Calculated volume per atom, maximum zone-centre phonon frequency without LO shift and band gap for crystals that contain germanium

This section looks at 7 crystals that contain germanium. For each of them, the volume per atom, maximum zone-centre phonon frequency without LO shift and band gap were calculated with optB88-vdW, using CP2K.

```
crystal     structure  volume per atom (Å³)  max. phonon at Γ, no LO shift (cm⁻¹)  band gap (eV)
Si2Ge3Sn         Imm2                  24.5                                   380          0.190
Si5Ge3           Cmm2                  21.6                                   474          0.558
HfGeN2           R-3m                  13.0                                   559          0.549
GeSe2       CdI2 type                  23.9                                   257          0.000
Ge3SnSe2S2         Pm                  24.8                                   284          1.016
Ge5Se7S3         P3m1                  22.9                                   335          0.000
Ge2Sb2Te5       P-3m1                  31.8                                   160          0.412
```

Of the crystals in the table, HfGeN2 has the highest maximum zone-centre phonon frequency without LO shift, at 559 cm⁻¹, and Ge2Sb2Te5 has the lowest maximum zone-centre phonon frequency without LO shift, at 160 cm⁻¹. When the crystals are compared, those with a higher maximum zone-centre phonon frequency without LO shift usually show a smaller volume per atom, though there may be exceptions. An exception is Si2Ge3Sn: its maximum zone-centre phonon frequency without LO shift is higher than that of GeSe2 (380 cm⁻¹ against 257 cm⁻¹), yet its volume per atom is larger (24.5 Å³ against 23.9 Å³).